Crystals that contain phosphorus: formation energy and mean nearest-neighbour distance

We calculated formation energy and mean nearest-neighbour distance for 9 crystals that contain phosphorus. The runs used PBE in CP2K 2026.2. Results are in the table.

| crystal | structure | formation energy (eV/atom) | mean nearest-neighbour distance (Å) |
|---|---|---|---|
| B4As2PN | R3m | 0.0195 | 1.868 |
| Ga2In2BiP3 | Cm | −0.1724 | 2.501 |
| In5BP3N3 | Cm | 0.2157 | 2.130 |
| Au2PbP2 | Cmcm | −0.1639 | 2.428 |
| In7As3P4 | R3m | −0.2545 | 2.610 |
| Ga3AsP2 | C222 | −0.4219 | 2.412 |
| LaPO4 | I4_1/amd | −2.9132 | 1.721 |
| SnP | P-3m1 | 0.0109 | 2.448 |
| TaNbP2 | P-6 | −0.4619 | 2.447 |

Knowing the formation energy of a crystal in this table does not help predict its mean nearest-neighbour distance. The formation energy ranges from −2.9132 eV/atom for LaPO4 to 0.2157 eV/atom for In5BP3N3.